Using the unnamed code with PBEsol, we computed the elastic constant C13, Young's modulus, volume per atom and elastic constant C44 of 7 crystals of space group R-3m that contain mercury, and the table reports the results.

\begin{tabular}{lrrrr}
\hline
crystal & C13 (GPa) & Young's modulus (GPa) & volume per atom (Å³) & C44 (GPa) \\
\hline
Y4CdAgHg2 & 43.9 & 78.54 & 24.3 & 26 \\
Y4GaAgHg2 & 48.1 & 77.96 & 23.7 & 26 \\
Y4InAgHg2 & 44.8 & 72.37 & 24.5 & 25 \\
MgHgO2 & 57.3 & 80.60 & 13.3 & 5 \\
Na4HgAs2 & 9.3 & 27.58 & 27.9 & 5 \\
BaHgS2 & 25.1 & 9.61 & 37.8 & 1 \\
Cd2HgO3 & 94.1 & 35.83 & 14.9 & 1 \\
\hline
\end{tabular}

The volume per atom ranges from 13.3 Å³ for MgHgO2 to 37.8 Å³ for BaHgS2. A larger volume per atom is mostly accompanied by a lower elastic constant C13 in this set, though not in every case. Compared with Y4CdAgHg2, Y4InAgHg2 has a larger volume per atom (24.5 Å³ versus 24.3 Å³) but an elastic constant C13 that is higher (44.8 GPa versus 43.9 GPa), contrary to the general tendency.